# Surface energy and mean nearest-neighbour distance of films that contain nitrogen

The table contains 12 films that contain nitrogen together with their surface energy and mean nearest-neighbour distance, which were calculated with SevenNet-0 in SevenNet 0.13.0.

```
crystal         crystal structure    film  surface energy (J/m²)  mean nearest-neighbour distance (Å)
Hf4CN(100)                   Cmmm  15.2 Å                    1.9                                2.234
HfMoN2(11-20)               P-6m2   5.4 Å                    0.6                                2.048
Mg3N2(10-10)             P6_3/mmc   6.0 Å                    1.1                                2.047
Ti2CrN3(001)                 Immm  17.5 Å                    2.0                                2.032
AlGaAsN(11-20)               P3m1   7.1 Å                    0.2                                1.992
Ta2VN3(10-11)               P-62m   9.6 Å                    1.2                                1.955
YAlN2(11-20)                  R3m   6.8 Å                    0.6                                1.952
TiHgN2(11-20)                P3m1   5.1 Å                    0.7                                1.882
GaAlN2(11-20)                P3m1   6.3 Å                    1.9                                1.854
ZnGeN2(11-20)                 R3m   4.8 Å                    1.1                                1.847
ScBN2(001)                   C2/m   9.8 Å                    0.7                                1.634
BN(110)               zinc blende   9.0 Å                    2.6                                1.519
```

At the top end, the mean nearest-neighbour distance of Hf4CN(100) was 2.234 Å. At the bottom end was BN(110), with a mean nearest-neighbour distance of 1.519 Å. Within this set of crystals, surface energy and mean nearest-neighbour distance showed no clear connection.